## Results for crystals of two elements: band gaps

Below are the band gaps of 10 crystals of two elements. They were calculated, not measured. The method was G0W0@PBEsol, and the program was VASP 6.6.1. Before these calculations, all structures were relaxed with PBEsol. The column of mean atomic mass was not calculated. It is derived from each formula.

| crystal | structure | band gap (eV) | mean atomic mass (u) |
|---|---|---|---|
| TiO2 | P2_1/c | 3.67 | 26.62 |
| TlCl | rock salt | 3.40 | 119.91 |
| AlF3 | R-3c | 12.49 | 20.99 |
| Mg3P2 | P-3m1 | 1.75 | 26.97 |
| Na2S | antifluorite | 4.21 | 26.01 |
| SiGe | R-3m | 0.92 | 50.36 |
| MgS | P6_3mc | 5.01 | 28.18 |
| Rb2Te | antifluorite | 3.36 | 99.51 |
| NbMo | CsCl type | 0.00 | 94.43 |
| Al2O3 | R3m | 6.66 | 20.39 |

The table shows a tendency. A higher mean atomic mass usually comes with a smaller band gap. Compare TlCl with SiGe. TlCl has the higher mean atomic mass of the two, 119.91 u against 50.36 u. Its band gap is still larger, 3.40 eV against 0.92 eV. This pair is an exception.